### The volume per atom, band gap and effective electron mass of crystals that contain antimony

For 8 crystals that contain antimony, the table gives the volume per atom, band gap and effective electron mass as calculated with PBE. The calculations were run in VASP 6.6.1. Calculations with PBE generally give band gaps that are smaller than the measured ones.

| crystal | structure | volume per atom (Å³) | band gap (eV) | electron mass (mₑ) |
|---|---|---|---|---|
| NbSbH2O6 | R-3 | 9.1 | 2.106 | 0.895 |
| OsSbP | Pmn2_1 | 18.3 | 0.348 | 0.662 |
| Sr2ScSbO6 | I4/m | 13.4 | 3.440 | 0.599 |
| CuSbS2 | C2/c | 21.9 | 1.031 | 0.582 |
| SbF3 | Fm-3m | 11.4 | 3.441 | 0.521 |
| Al5Sb2As3 | Imm2 | 26.1 | 0.836 | 0.350 |
| B3Sb2As | P3m1 | 16.9 | 0.559 | 0.339 |
| Al5Bi2Sb3 | R3m | 31.4 | 0.334 | 0.026 |

In this table, a larger band gap mostly goes along with a smaller volume per atom. B3Sb2As and CuSbS2 are one counterexample. The band gap of CuSbS2 (1.031 eV) is larger than that of B3Sb2As (0.559 eV), but the volume per atom of CuSbS2 (21.9 Å³) is larger than that of B3Sb2As (16.9 Å³). The band gap ranges from 0.334 eV for Al5Bi2Sb3 to 3.441 eV for SbF3.